The table below gives degree of spin polarisation near the Fermi level, maximum atomic spin moment and density of states near the Fermi level for 9 crystals of three elements, calculated with r2SCAN using VASP 6.6.1. All crystal structures were first relaxed with PBE, and the calculations were then done on those structures. Unlike the other columns, the mean atomic mass does not come from the calculations but from the formula of each crystal.

| crystal | structure | degree of spin polarisation (%) | max. spin moment of an atom (μB) | DOS within 0.2 eV of the Fermi level (states/eV per atom) | mean atomic mass (u) |
|---|---|---|---|---|---|
| TiNbO4 | P-4m2 | 97.55 | 0.533 | 0.55 | 34.1 |
| GaCuO2 | P3m1 | 59.93 | 0.189 | 0.33 | 41.3 |
| Fe3CoN | R3m | 50.41 | 2.571 | 0.83 | 48.1 |
| Co2IN | P3m1 | 48.09 | 2.292 | 0.90 | 64.7 |
| Ru6GePb | P-6m2 | 38.23 | 0.862 | 0.91 | 110.8 |
| KNi2S2 | I4/mmm | 36.80 | 0.856 | 0.81 | 44.1 |
| Al3FeCo4 | P4/mmm | 18.31 | 2.988 | 0.39 | 46.6 |
| InCo2Sb | P-6m2 | 14.17 | 1.282 | 0.54 | 88.6 |
| LaMnSi2 | Cmcm | 8.78 | 3.219 | 0.54 | 62.5 |

Across the table, a higher degree of spin polarisation near the Fermi level tends to go with a smaller maximum atomic spin moment. Fe3CoN and KNi2S2 are an example where the tendency fails: the degree of spin polarisation near the Fermi level of Fe3CoN is higher (50.41 % against 36.80 %), and still its maximum atomic spin moment, 2.571 μB, is larger than the 0.856 μB found for KNi2S2. The highest degree of spin polarisation near the Fermi level here is that of TiNbO4, 97.55 %, and the lowest is that of LaMnSi2, 8.78 %.